### Results for crystals that contain calcium: isotopically pure lattice thermal conductivity at 300 K, effective hole mass and minimum optical phonon frequency

The table lists isotopically pure lattice thermal conductivity at 300 K, effective hole mass and minimum optical phonon frequency for 12 crystals that contain calcium. All values were calculated with r2SCAN in VASP 6.6.1.

| crystal | lattice thermal conductivity at 300 K, single isotopes (W/(m K)) | hole mass (mₑ) | min. optical phonon at Γ (cm⁻¹) |
|---|---|---|---|
| CaAlPO (P6_3mc) | 13.30 | 0.426 | 98 |
| CaF2 (fluorite) | 12.44 | 1.983 | 271 |
| Ca6GeO8 (Fm-3m) | 9.96 | 1.480 | 138 |
| CaAlAsO (P6_3mc) | 9.70 | 0.345 | 78 |
| Ca2MgS3 (P-3m1) | 9.42 | 0.557 | 128 |
| Sr2CaSe3 (P-3m1) | 8.62 | 0.453 | 80 |
| Sr2CaO3 (P-3m1) | 8.19 | 0.884 | 101 |
| CaMg2AsP (P3m1) | 6.32 | 0.351 | 138 |
| Sr2CaTe3 (P-3m1) | 5.89 | 0.371 | 65 |
| CaAlSbO (P6_3mc) | 3.66 | 0.299 | 57 |
| Ca2MgTe3 (P-3m1) | 3.19 | 0.374 | 65 |
| CaAlBiO (P6_3mc) | 2.70 | 0.213 | 44 |

The isotopically pure lattice thermal conductivity at 300 K ranges from 2.70 W/(m K) for CaAlBiO to 13.30 W/(m K) for CaAlPO. Where the minimum optical phonon frequency is higher, the isotopically pure lattice thermal conductivity at 300 K is mostly higher too. An exception: CaMg2AsP has a higher minimum optical phonon frequency than CaAlAsO (138 cm⁻¹ against 78 cm⁻¹), yet its isotopically pure lattice thermal conductivity at 300 K of 6.32 W/(m K) is lower than the 9.70 W/(m K) of CaAlAsO. Down the group, with only one element changed, the isotopically pure lattice thermal conductivity at 300 K falls steadily: CaAlPO 13.30 W/(m K), CaAlAsO 9.70 W/(m K), CaAlSbO 3.66 W/(m K), CaAlBiO 2.70 W/(m K).

Some of these crystals exist only on paper. Calculations like these cannot show whether all of them can be made.